For 9 crystals of space group Pmm2, the formation energy, density and lattice parameter a were calculated with optB88-vdW. The calculations were run in CP2K 2026.2, and the results are collected in the table below.

| crystal | formation energy (eV/atom) | density (g/cm³) | a (Å) |
|---|---|---|---|
| NbW3Te8 | -0.149 | 8.34 | 3.6542 |
| TaW2MoTe8 | -0.159 | 8.34 | 3.6550 |
| ReMo3Se8 | -0.513 | 7.18 | 3.3298 |
| Si11Ge | 0.011 | 2.56 | 3.8813 |
| TaNbW2Se8 | -0.685 | 7.91 | 3.4139 |
| TaW2MoSe8 | -0.634 | 8.09 | 3.3833 |
| NbW3Se8 | -0.613 | 8.09 | 3.3817 |
| TaW2MoS8 | -1.111 | 6.66 | 3.2392 |
| TaNbAs2 | -0.541 | 9.78 | 3.4461 |

The table shows a tendency for the formation energy to grow as the lattice parameter a grows. The tendency does not hold for TaNbW2Se8 and ReMo3Se8. Of the two, TaNbW2Se8 has the larger lattice parameter a, at 3.4139 Å compared with 3.3298 Å. Its formation energy, however, is lower: -0.685 eV/atom compared with -0.513 eV/atom.